The table below lists 7 films that contain oxygen. For each crystal it gives the band gap and ionisation energy. All values were calculated with HSE06 in VASP. The crystal structures were relaxed before these calculations. This was done with another method, PBE.

| crystal | crystal structure | film | band gap (eV) | ionisation energy (eV) |
|---|---|---|---|---|
| ZrO2(100) | P4_2/nmc | 7.2 Å | 5.101 | 7.06 |
| Al2O3(100) | C2/m | 5.8 Å | 5.864 | 8.26 |
| SiO2(0001) | P3_221 | 7.3 Å | 5.145 | 9.68 |
| ZnO(110) | rock salt | 10.7 Å | 1.343 | 6.11 |
| SrCeO3(11-20) | P3m1 | 9.6 Å | 3.575 | 5.06 |
| BiVO4(110) | I4_1/amd | 10.5 Å | 3.894 | 8.69 |
| LaCuO2(11-20) | R-3m | 7.7 Å | 3.423 | 4.76 |

There is a tendency in the table. Crystals with a higher ionisation energy generally show a larger band gap. It holds for most crystals, but not necessarily for all. The trend has exceptions, and SiO2(0001) and Al2O3(100) are one example. SiO2(0001) has a higher ionisation energy than Al2O3(100) (9.68 eV versus 8.26 eV). Still, the band gap of SiO2(0001) is smaller (5.145 eV versus 5.864 eV). Which crystal has the highest ionisation energy? The answer is SiO2(0001), with 9.68 eV. The lowest ionisation energy is found for LaCuO2(11-20), with 4.76 eV.